### Crystals that contain tin: mean nearest-neighbour distance and formation energy

Below are mean nearest-neighbour distance and formation energy of 19 crystals that contain tin. None of the values is measured. They were computed in VASP with PBEsol. The mean atomic mass column needs no calculation. The formula alone fixes it.

| crystal | structure | mean atomic mass (u) | mean nearest-neighbour distance (Å) | formation energy (eV/atom) |
|---|---|---|---|---|
| Pt2Sn3 | P6_3/mmc | 149.3 | 2.7219 | -0.5359 |
| In2Ag2Au3Sn3 | C2/m | 139.2 | 2.7851 | -0.0215 |
| AuPdSnSb | P3m1 | 136.0 | 2.7522 | -0.3363 |
| Pd2PtSnTe4 | Pm | 129.6 | 2.6515 | -0.2531 |
| Cu2AuSn3 | P-3m1 | 113.4 | 2.6283 | -0.1297 |
| CsRbSnI2Br4 | I-4m2 | 101.2 | 2.9583 | -1.2842 |
| CuPd2Sn | P-6m2 | 98.8 | 2.5979 | -0.1334 |
| GaGeSn2 | Cm | 94.9 | 2.7226 | 0.0438 |
| Sn5PbSe2S4 | Amm2 | 90.6 | 2.8591 | -0.4538 |
| Cu5AgSn2 | Pm | 82.9 | 2.6172 | 0.0075 |
| Ba4TiSn3S12 | I4mm | 66.9 | 2.5412 | -1.2011 |
| LiCo2Sn | Heusler | 60.9 | 2.5345 | -0.0541 |
| GeSn2N4 | P2_1/m | 52.3 | 1.9220 | 0.0895 |
| TiSnS4 | I-4 | 49.1 | 2.2877 | -0.6680 |
| BaSrTiSnO6 | I-4 | 48.8 | 2.1276 | -2.7808 |
| AlInGeSnO6 | R3 | 42.9 | 1.9631 | -1.8648 |
| AlCuSn2O6 | R3 | 42.4 | 1.9748 | -1.7501 |
| Mg3SnO | Pm-3m | 41.5 | 2.3512 | -1.1154 |
| ZrSiGeSnO8 | I-4 | 36.6 | 1.7875 | -2.4398 |

Sorting by mean nearest-neighbour distance roughly sorts by mean atomic mass too. The crystals with a larger mean nearest-neighbour distance mostly show a higher mean atomic mass. CsRbSnI2Br4 goes against this trend. Its mean nearest-neighbour distance is larger than that of Pt2Sn3, 2.9583 Å against 2.7219 Å. Yet its mean atomic mass is lower, 101.2 u against 149.3 u. Compare Pt2Sn3 and GaGeSn2. Their mean nearest-neighbour distances are 2.7219 Å and 2.7226 Å, nearly equal. Their mean atomic masses are 149.3 u and 94.9 u, clearly apart.